### Density, lattice parameter a and formation energy of crystals of space group P6/mmm that contain germanium

This table holds density, lattice parameter a and formation energy for 7 crystals of space group P6/mmm that contain germanium. The values come from PET-OMat-S calculations in UPET. Unlike the other columns, the mean atomic mass follows directly from the formula.

```
crystal,density (g/cm³),mean atomic mass (u),a (Å),formation energy (eV/atom)
NiGe,7.596,66,4.999,-0.23
LaIr3SiGe,12.875,136,5.674,-0.81
YMn6Ge2Sn4,7.976,80,5.352,-0.26
TiCo6Ge6,8.243,64,5.018,-0.29
HfCo6Ge6,9.374,74,5.043,-0.31
TiGe2,6.461,64,4.643,-0.10
ZrCo6Ge6,8.480,68,5.055,-0.34
```

The formation energy is highest for TiGe2 (-0.10 eV/atom) and lowest for LaIr3SiGe (-0.81 eV/atom). As a rule, a higher formation energy goes with a lower density in this table.

One exception: HfCo6Ge6 has a higher formation energy than ZrCo6Ge6 (-0.31 eV/atom against -0.34 eV/atom), while its density is higher (9.374 g/cm³ against 8.480 g/cm³). The formation energy shows no steady direction in the series TiCo6Ge6 -0.29 eV/atom, ZrCo6Ge6 -0.34 eV/atom, HfCo6Ge6 -0.31 eV/atom, where one element moves down a group.